### Crystals of space group Pmmn that contain sulfur: density and band gap

The table below lists the density and band gap of 8 crystals of space group Pmmn that contain sulfur, calculated with r2SCAN in VASP.

| crystal | density (g/cm³) | band gap (eV) |
|---|---|---|
| Cd2SeS | 6.4 | 0.231 |
| ZrHfS4 | 5.4 | 1.181 |
| HgTe4S | 6.2 | 0.000 |
| Mg2SeS | 3.5 | 2.604 |
| Zn2SeS | 5.7 | 0.000 |
| ZrTiS4 | 3.2 | 0.833 |
| Hg2SeS | 9.5 | 0.000 |
| MgPbS2 | 5.5 | 1.455 |

Of the crystals in the table, Hg2SeS has the highest density (9.5 g/cm³) and ZrTiS4 the lowest density (3.2 g/cm³). There is a general tendency for the density to fall as the band gap rises: a larger band gap mostly goes with a lower density.

Compare Cd2SeS with Zn2SeS: Cd2SeS has the larger band gap (0.231 eV against 0.000 eV) but the higher density (6.4 g/cm³ against 5.7 g/cm³). A further exception is MgPbS2 compared with ZrTiS4: MgPbS2 has the larger band gap (1.455 eV against 0.833 eV), yet its density is higher (5.5 g/cm³ against 3.2 g/cm³). The density increases steadily along the series Zn2SeS 5.7 g/cm³, Cd2SeS 6.4 g/cm³, Hg2SeS 9.5 g/cm³, in which a single element is replaced by the next one down its group.